Table: distance to the site's neighbours, substitution energy and change in volume per atom of sulfur-doped crystals

Runs in CP2K 2026.2 with rev-vdW-DF2 gave the distance to the site's neighbours, substitution energy and change in volume per atom of the 7 sulfur-doped crystals listed in the table.

<table>
<tr><th>crystal</th><th>crystal structure</th><th>defect</th><th>mean distance to neighbours (Å)</th><th>substitution energy (eV)</th><th>change in volume (%)</th></tr>
<tr><td>WMoTe2Se2</td><td>P-6m2</td><td>S-doped, cell of 24 atoms</td><td>2.4038</td><td>-1.553</td><td>-1.778</td></tr>
<tr><td>Al2AsP</td><td>P-4m2</td><td>S-doped, cell of 32 atoms</td><td>2.4572</td><td>-0.113</td><td>-1.271</td></tr>
<tr><td>RuBr3</td><td>P6_3/mcm</td><td>S-doped, cell of 24 atoms</td><td>2.2298</td><td>0.365</td><td>-0.881</td></tr>
<tr><td>Hf2TeSe3</td><td>P3m1</td><td>S-doped, cell of 24 atoms</td><td>2.5812</td><td>-0.464</td><td>-0.843</td></tr>
<tr><td>TiPtTe2Se2</td><td>Pm</td><td>S-doped, cell of 24 atoms</td><td>2.4335</td><td>-0.458</td><td>-0.837</td></tr>
<tr><td>CdGeAs2</td><td>I-42d</td><td>S-doped, cell of 32 atoms</td><td>2.5933</td><td>-0.322</td><td>0.198</td></tr>
<tr><td>In3P2N</td><td>P3m1</td><td>S-doped, cell of 24 atoms</td><td>2.6997</td><td>-2.431</td><td>4.437</td></tr>
</table>

S-doped In3P2N came out with the largest change in volume per atom (4.437 %), while S-doped WMoTe2Se2 had the smallest change in volume per atom (-1.778 %). The table showed a tendency for the distance to the site's neighbours to be larger in crystals whose change in volume per atom was larger. S-doped RuBr3 and S-doped WMoTe2Se2 were one exception. Although S-doped RuBr3 had the larger change in volume per atom (-0.881 %, against -1.778 % for S-doped WMoTe2Se2), its distance to the site's neighbours of 2.2298 Å was smaller than the 2.4038 Å of S-doped WMoTe2Se2.